The table below lists the net spin moments per atom of 10 crystals that contain strontium, which I calculated with PBE+U in VASP. The column with the mean atomic mass needs no calculation, since the formula already fixes it.

| crystal | structure | net moment per atom (μB) | mean atomic mass (u) |
|---|---|---|---|
| SrFe2Sb2O7 | R32 | 0.00 | 46.24 |
| Sr4Co6WO16 | Fmm2 | 0.00 | 42.37 |
| Sr4MnRhO8 | P4/mmm | 0.31 | 45.45 |
| Sr2Ca2Fe9O17 | C2 | 0.47 | 34.33 |
| Sr3NbCoO7 | Aea2 | 0.00 | 43.89 |
| SrNiGeO4 | Pnma | 0.00 | 40.42 |
| SrNiF4 | Cmc2_1 | 0.00 | 37.05 |
| SrV2O4 | Cmc2_1 | 0.57 | 36.21 |
| Sr3Li2V4O13 | I4/mmm | 0.09 | 31.30 |
| Ba2SrCr2O6 | I4/mmm | 0.55 | 51.12 |

Knowing the net spin moment per atom of a crystal in this table tells us little about its mean atomic mass.